Each of the 7 point defects in crystals that contain selenium below is given with its outward shift of the neighbours, maximum shift of a host atom and defect formation energy. These were calculated with r2SCAN+D3(BJ) in VASP 6.6.1.

```
crystal     crystal structure                                      defect  mean outward shift of neighbours (Å)  max. shift of a host atom (Å)  defect formation energy (eV)
HfTiTe2Se2               P3m1         Ti-on-Hf antisite, cell of 24 atoms                                 −0.06                           0.08                         0.560
NbMoSe2S2               P-6m2                 S vacancy, cell of 23 atoms                                  0.16                           0.40                         2.746
NbW3SeS7                 P3m1   S vacancy (site 7 of 7), cell of 35 atoms                                  0.16                           0.36                         2.760
TaMoSe2S2               P-6m2                 S vacancy, cell of 23 atoms                                  0.18                           0.44                         3.024
ZrHfSnSe6                P3m1  Se vacancy (site 5 of 6), cell of 35 atoms                                  0.07                           0.07                         3.787
Hf4TeSe7                   Pm  Se vacancy (site 6 of 7), cell of 23 atoms                                  0.06                           0.06                         4.190
Mo4Se7S                  P3m1  Mo vacancy (site 2 of 4), cell of 35 atoms                                  0.00                           0.02                         5.736
```

Of these crystals, the Mo vacancy in Mo4Se7S has the highest defect formation energy, at 5.736 eV. The Ti-on-Hf antisite in HfTiTe2Se2 has the lowest defect formation energy, at 0.560 eV. Most pairs of crystals follow one pattern. The one with the larger maximum shift of a host atom has the lower defect formation energy. The S vacancy in TaMoSe2S2 and the Ti-on-Hf antisite in HfTiTe2Se2 go against this. The maximum shift of a host atom of the S vacancy in TaMoSe2S2 is larger, 0.44 Å against 0.08 Å. Yet its defect formation energy is higher, 3.024 eV against 0.560 eV.

The defects carry no charge. Atoms are exchanged with the pure elements in the energies given.